Computed density of states near the Fermi level and substitution energy for point defects in crystals that contain tungsten

Table 1 lists the density of states near the Fermi level and substitution energy of 6 point defects in crystals that contain tungsten. I calculated all values with r2SCAN+D3(BJ)-ATM in the unnamed plane-wave code.

| crystal | crystal structure | defect | DOS within 0.4 eV of the Fermi level (states/eV per atom) | substitution energy (eV) |
|---|---|---|---|---|
| TaW2Si6 | C2/m | Hf-doped, cell of 45 atoms | 0.21 | 0.438 |
| NbWSi2C4 | P3m1 | N-doped, cell of 32 atoms | 0.30 | −1.647 |
| WSiC2 | P3m1 | Ga-doped, cell of 48 atoms | 0.32 | 1.037 |
| WMoN2 | P3m1 | C-doped, cell of 32 atoms | 0.33 | 0.185 |
| TaW2Mo2N5 | P3m1 | C-doped, cell of 40 atoms | 0.43 | −0.282 |
| Ta4Ru3W | I4/mmm | Nb-doped, cell of 32 atoms | 0.81 | 0.231 |

The substitution energies and densities of states near the Fermi level in the table do not vary together in any evident manner.

Defect energies are for neutral defects, with atoms taken from or returned to the pure elements.